For 15 crystals of three elements, we calculate the density, volume per atom and effective hole mass with MS2, running the calculations in GPAW, and collect the results in the table below.

```
crystal     structure  density (g/cm³)  volume per atom (Å³)  hole mass (mₑ)
ScInN2          P-4m2              5.2                  15.0           1.125
RbAuSe           Cmcm              6.1                  32.9           0.890
CuAgCl2         P-4m2              4.4                  22.6           0.856
KAuSe            Cmcm              5.9                  29.7           0.842
GaAlN2           P3m1              4.6                  11.1           0.596
TiRhAs   half-Heusler              7.5                  16.7           0.580
InBN2            P3m1              6.2                  10.3           0.371
LiInTe2         P-4m2              4.8                  32.6           0.361
AlIn2P3         I-4m2              4.1                  23.7           0.255
TaGaPt   half-Heusler             13.8                  17.9           0.254
TaInPt   half-Heusler             13.8                  19.7           0.252
HfPbN2         P4/nmm             10.8                  15.9           0.215
MgGeAs2         I-42d              4.2                  24.7           0.202
InAlSb2          P3m1              5.0                  31.7           0.147
SiGeSn2         P-4m2              5.1                  27.7           0.066
```

No crystal here has an effective hole mass above that of ScInN2, 1.125 mₑ, and none falls below that of SiGeSn2, 0.066 mₑ. In these crystals, the volume per atom does not follow the effective hole mass in any clear way.